### Comparing formation energy, effective electron mass and effective hole mass across crystals that contain lead

For 9 crystals that contain lead, we worked out the formation energy, effective electron mass and effective hole mass. The method was r2SCAN, and the program was VASP. The table shows the values. The mean atomic mass follows from the formula alone. It is not a result of the calculations.

```
crystal               formation energy (eV/atom)  mean atomic mass (u)  electron mass (mₑ)  hole mass (mₑ)
CdPb3Te2Se2 (P2_1/m)                      -0.559                   143                0.17            0.24
Cd2PbTe2Se (Imm2)                         -0.497                   128                0.35            0.69
Ba2WPbO6 (I4/m)                           -2.579                    76                0.73            0.42
Mg2SiPbP4 (I-4)                           -0.368                    51                0.36            0.35
SiGePbO6 (P2)                             -1.743                    45                0.67            2.93
LaTiAlPbO6 (F-43m)                        -3.106                    52                1.51            0.93
Pb4Se3S (Imma)                            -0.694                   137                0.16            0.14
PbAs2O6 (P-31m)                           -1.446                    50                0.37            0.61
Si7PbC8 (P3m1)                            -0.014                    31                0.41            0.64
```

Crystals with a larger effective hole mass mostly have a larger effective electron mass as well. This is a trend, not a strict rule. Cd2PbTe2Se does not fit the trend when compared with Ba2WPbO6. It has the larger effective hole mass of the two (0.69 mₑ and 0.42 mₑ). However, its effective electron mass is smaller (0.35 mₑ and 0.73 mₑ). The 4 crystals that contain oxygen have a mean effective hole mass of 1.22 mₑ. For the rest, the mean is 0.41 mₑ. In the table, the effective hole mass ranges from 0.14 mₑ for Pb4Se3S to 2.93 mₑ for SiGePbO6. So SiGePbO6 has the largest effective hole mass and Pb4Se3S the smallest effective hole mass.